10 crystals of space group Pm with their volume per atom and density, calculated with PET-OMat-S+D3(BJ) in UPET. The mean atomic mass is not calculated but taken from the formula.

```
crystal      volume per atom (Å³)  mean atomic mass (u)  density (g/cm³)
Ga4Te3Se                   28.546                 92.58              5.4
KNaH2S2                    19.487                 21.37              1.8
ScTaS6                     18.774                 52.28              4.6
Cd3Hg3Te4S2                31.689                126.13              6.6
Hg4SeS3                    24.961                122.19              8.1
MgHgSe2                    27.585                 95.71              5.8
Ga3AlAs4                   22.897                 66.98              4.9
AlGa3In4N8                 13.405                 50.47              6.3
Al3InSbAsP2                24.199                 56.80              3.9
Bi2Sb2Te5Se                31.952                137.85              7.2
```

Bi2Sb2Te5Se tops the table in volume per atom with 31.952 Å³, and AlGa3In4N8 comes last with 13.405 Å³. Where mean atomic mass is higher, volume per atom is mostly larger as well.

Hg4SeS3 and Ga4Te3Se go against this. Hg4SeS3 has the higher mean atomic mass (122.19 u against 92.58 u) but a smaller volume per atom (24.961 Å³ against 28.546 Å³). Crystals that contain tellurium (3 of them) average 30.729 Å³ in volume per atom, against 21.615 Å³ for the others.